### A look at crystals of space group R3 that contain sulfur through their transverse speed of sound, lattice parameter a and elastic constant C11

For 11 crystals of space group R3 that contain sulfur, we calculated the transverse speed of sound, lattice parameter a and elastic constant C11 with MACE-MPA-0, using MACE. The results are collected in the table that follows.

| crystal | transverse speed of sound (km/s) | a (Å) | C11 (GPa) |
|---|---|---|---|
| Al3GaS6 | 3.5 | 6.115 | 159.62 |
| SnSbPS6 | 2.1 | 6.270 | 83.08 |
| ZnCd5Se4S2 | 1.8 | 7.415 | 66.23 |
| GaIn3S6 | 2.1 | 6.536 | 118.52 |
| ScAl2GaS6 | 3.3 | 6.206 | 145.56 |
| InSnPS6 | 2.3 | 6.196 | 95.33 |
| Sc2AlInS6 | 3.1 | 6.398 | 126.88 |
| Zn5CdSe4S2 | 2.2 | 7.010 | 90.21 |
| Mg2TiGeS6 | 2.5 | 6.282 | 99.97 |
| Ni4Sb3S5 | 2.7 | 8.353 | 138.59 |
| MnSnS3 | 2.3 | 6.446 | 99.00 |

- The highest transverse speed of sound belongs to Al3GaS6 (3.5 km/s), while ZnCd5Se4S2 has the lowest (1.8 km/s).
- As a rule of thumb, the elastic constant C11 follows the transverse speed of sound here. A crystal whose transverse speed of sound is higher mostly has an elastic constant C11 that is higher.
- Compare InSnPS6 and GaIn3S6: the transverse speed of sound is higher for InSnPS6 (2.3 km/s, against 2.1 km/s), while the elastic constant C11 is lower (95.33 GPa, against 118.52 GPa).
- The 3 crystals that contain aluminium have a mean transverse speed of sound of 3.3 km/s, while the rest average 2.2 km/s.